## Density, maximum zone-centre phonon frequency without LO shift and band gap of crystals of four elements

Below are density, maximum zone-centre phonon frequency without LO shift and band gap of 11 crystals of four elements, calculated with PBE using VASP 6.6.1. As is usual for PBE, the calculated band gaps are likely smaller than measured ones. Whether each of these crystals can be made is not settled by such calculations, and some of them exist only on paper.

| crystal | density (g/cm³) | max. phonon at Γ, no LO shift (cm⁻¹) | band gap (eV) |
|---|---|---|---|
| MgGaInO4 (R3m) | 5.36 | 624.1 | 1.9 |
| YMgGaO4 (I4mm) | 4.99 | 747.9 | 3.0 |
| Ba2H3NO6 (P-62m) | 3.87 | 3693.0 | 2.8 |
| CaMgAsCl (Pmm2) | 2.93 | 321.1 | 0.0 |
| SiGe2SnO8 (Cmm2) | 5.82 | 805.5 | 1.4 |
| Ba2NbAlO6 (P4/mmm) | 6.15 | 642.5 | 0.3 |
| AlGaCoRu (P4mm) | 8.32 | 336.2 | 0.0 |
| Al2In3Sb3As2 (R3m) | 4.88 | 318.6 | 0.0 |
| Zr2SnPbO6 (P4/mmm) | 6.87 | 726.4 | 2.1 |
| MgHg2Te2Se (P3m1) | 6.21 | 274.6 | 0.0 |
| SrGaSnH (P3m1) | 5.09 | 1149.1 | 0.4 |

Of all entries, Ba2H3NO6 has the highest maximum zone-centre phonon frequency without LO shift (3693.0 cm⁻¹) and MgHg2Te2Se the lowest (274.6 cm⁻¹). Crystals with a higher maximum zone-centre phonon frequency without LO shift mostly have a larger band gap as well. The trend does not hold for SrGaSnH and Zr2SnPbO6. Although the maximum zone-centre phonon frequency without LO shift of SrGaSnH is higher (1149.1 cm⁻¹ versus 726.4 cm⁻¹), its band gap is smaller (0.4 eV versus 2.1 eV).